# Values of density and volume per atom in crystals of two elements

Using ABINIT 10.8.3 and LDA, we obtained the density and volume per atom of 10 crystals of two elements, listed in the table that follows. Unlike the calculated values, the mean atomic mass comes from the formula rather than from the calculations.

```
crystal     structure  mean atomic mass (u)  density (g/cm³)  volume per atom (Å³)
MgSi             C2/m                  26.2             2.57                  16.9
SiGe         wurtzite                  50.4             4.03                  20.7
Al2Cu    antifluorite                  39.2             4.29                  15.2
CuS       zinc blende                  47.8             4.87                  16.3
MoS2             R-3m                  53.4             5.39                  16.4
TiSe        NiAs type                  63.4             6.53                  16.1
NbB2           P6/mmm                  38.2             7.08                   8.9
WS2          P6_3/mmc                  82.7             7.98                  17.2
MoTe2        P6_3/mmc                 117.0             8.04                  24.2
PrHg        CsCl type                 170.8            11.04                  25.7
```

At the top end of the volume per atom values sits PrHg with 25.7 Å³. At the bottom end is NbB2 with 8.9 Å³. Crystals with a larger volume per atom tend to have a higher mean atomic mass as well, though not necessarily without exceptions. The trend does not hold for MgSi and TiSe. Although the volume per atom of MgSi is larger (16.9 Å³ versus 16.1 Å³), its mean atomic mass (26.2 u) is lower than that of TiSe (63.4 u).